Comparison of point defects in crystals that contain strontium by change in volume per atom, distance to the site's neighbours and maximum gap near the Fermi level

The table lists the change in volume per atom, distance to the site's neighbours and maximum gap near the Fermi level of 17 point defects in crystals that contain strontium, calculated with r2SCAN in the unnamed plane-wave code.

| crystal | crystal structure | defect | change in volume (%) | mean distance to neighbours (Å) | max. gap near the Fermi level (eV) |
|---|---|---|---|---|---|
| SrWO4 | I4_1/a | Sc-doped, cell of 24 atoms | -8.624 | 2.31 | 3.4 |
| SrS3 | Aea2 | 12.5% Lu | -2.888 | 3.03 | 1.0 |
| Sr2Ca2BiSbO | I4mm | As-doped, cell of 35 atoms | -1.543 | 3.29 | 1.2 |
| Sr4SnO6 | R-3c | Ga-doped, cell of 44 atoms | -1.058 | 2.05 | 3.6 |
| BaSrTi2O6 | Cm | La-doped, cell of 40 atoms | -0.899 | 2.72 | 2.4 |
| BaSrZr2O6 | I-42m | Ta-doped, cell of 40 atoms | -0.708 | 2.02 | 3.9 |
| SrYCuSe3 | Cmcm | 16.7% Pd | 0.186 | 2.59 | 1.3 |
| SrHfO3 | I4/mcm | Zr-doped, cell of 40 atoms | 0.228 | 2.09 | 4.6 |
| Ba3SrMo4O16 | P1 | N-doped, cell of 48 atoms | 0.353 | 1.84 | 2.4 |
| Sr4Te3S | Pm-3m | Ba-doped, cell of 32 atoms | 1.280 | 3.36 | 2.3 |
| SrAl4O7 | C2/c | Cd-doped, cell of 48 atoms | 2.374 | 2.15 | 3.5 |
| Sr2TiO4 | I4/mmm | 2.78% Se | 2.412 | 2.54 | 2.1 |
| SrBiClO2 | Cmcm | 25% Se | 2.584 | 3.63 | 3.0 |
| SrZrO3 | Pnma | S-doped, cell of 40 atoms | 2.741 | 2.42 | 3.7 |
| Sr3V2O8 | R-3m | Nb-doped, cell of 26 atoms | 2.914 | 1.83 | 4.1 |
| BaSrCa2Sb2O | I4mm | As-doped, cell of 35 atoms | 4.114 | 2.76 | 0.9 |
| SrSiO3 | cubic perovskite | Se-doped, cell of 40 atoms | 11.024 | 2.36 | 2.9 |

Crystals with a larger maximum gap near the Fermi level tend to have a smaller distance to the site's neighbours. Compared with N-doped Ba3SrMo4O16, S-doped SrZrO3 has a larger maximum gap near the Fermi level (3.7 eV against 2.4 eV) but a larger distance to the site's neighbours (2.42 Å against 1.84 Å), contrary to the trend. Comparing SrBiClO2 with 25% Se with SrYCuSe3 with 16.7% Pd gives a further deviation, since SrBiClO2 with 25% Se combines the larger maximum gap near the Fermi level (3.0 eV, against 1.3 eV for SrYCuSe3 with 16.7% Pd) with the larger distance to the site's neighbours (3.63 Å, against 2.59 Å). At the top of the maximum gap near the Fermi level scale stands Zr-doped SrHfO3 with 4.6 eV, at the bottom As-doped BaSrCa2Sb2O with 0.9 eV. Of the crystals listed, 14 contain oxygen. Their maximum gap near the Fermi level averages 3.0 eV, that of the others 1.5 eV.